Degree of spin polarisation near the Fermi level and density of states near the Fermi level calculated for crystals of space group I4/m that contain oxygen

The table below lists the degree of spin polarisation near the Fermi level and density of states near the Fermi level of 6 crystals of space group I4/m that contain oxygen. All values were calculated with r2SCAN in the unnamed code.

| crystal | degree of spin polarisation (%) | DOS within 0.2 eV of the Fermi level (states/eV per atom) |
|---|---|---|
| Sr2ZrRuO6 | 100 | 0.28 |
| Sr2TiMoO6 | 67 | 0.32 |
| Sr2CaRuO6 | 100 | 0.31 |
| TiRuPb2O6 | 100 | 0.24 |
| Ca2LiRuO6 | 98 | 0.32 |
| Sr2LiRuO6 | 94 | 0.37 |

I found that a higher degree of spin polarisation near the Fermi level usually went together with a lower density of states near the Fermi level. An exception to this was Sr2LiRuO6: its degree of spin polarisation near the Fermi level (94 %) was higher than that of Sr2TiMoO6 (67 %), but its density of states near the Fermi level (0.37 states/eV per atom) was higher than that of Sr2TiMoO6 (0.32 states/eV per atom).

The calculations did not establish whether all of the crystals can be synthesised, and some of them are known only on paper.